# Films that contain oxygen and their calculated mean nearest-neighbour distance and minimum direct gap

The table below lists the mean nearest-neighbour distance and minimum direct gap of 18 films that contain oxygen, calculated with PBE in Quantum ESPRESSO 7.5.

| crystal | crystal structure | film | mean nearest-neighbour distance (Å) | minimum direct gap (eV) |
|---|---|---|---|---|
| AlPO4(100) | I-4 | 5.1 Å | 1.586 | 5.7 |
| MgO(001) | rock salt | 17.0 Å | 2.122 | 3.6 |
| YScO3(100) | Pnma | 11.5 Å | 2.092 | 3.4 |
| ZnWO4(010) | P2/c | 11.6 Å | 1.877 | 3.1 |
| SiGeO4(010) | P2_1/c | 6.6 Å | 1.773 | 2.9 |
| BiAsO4(001) | I4_1/a | 8.9 Å | 1.853 | 2.7 |
| AlGaO3(100) | C2/m | 10.4 Å | 1.848 | 2.6 |
| TiO2(010) | Pbca | 13.9 Å | 1.878 | 2.3 |
| PbSb2O6(11-20) | P-31m | 8.1 Å | 2.022 | 2.3 |
| LaCuO2(11-20) | – | 8 Å, La at the surface | 1.935 | 2.2 |
| GeO2(100) | Pbcn | 4.4 Å | 1.774 | 2.1 |
| Na2HgO2(110) | I4/mmm | 4.9 Å | 2.126 | 2.1 |
| Ga2O3(110) | C2/m | 12.0 Å | 1.858 | 1.9 |
| SnSiO4(100) | P-42_1m | 9.1 Å | 1.766 | 1.8 |
| TiSnO4(010) | Cmmm | 13.4 Å | 1.979 | 1.8 |
| ZnSnO3(0001) | R-3 | 19.1 Å | 2.025 | 1.6 |
| MgPbO2(100) | P4/nmm | 9.6 Å | 2.101 | 1.4 |
| SrCuO2(001) | Cmcm | 4.0 Å | 1.995 | 0.6 |

For the crystals considered here, the mean nearest-neighbour distance and the minimum direct gap vary largely independently of each other. Among these crystals, the minimum direct gap is largest for AlPO4(100) (5.7 eV) and smallest for SrCuO2(001) (0.6 eV). A similar mean nearest-neighbour distance, 2.122 Å for MgO(001) and 2.101 Å for MgPbO2(100), does not imply a similar minimum direct gap: the values are 3.6 eV and 1.4 eV.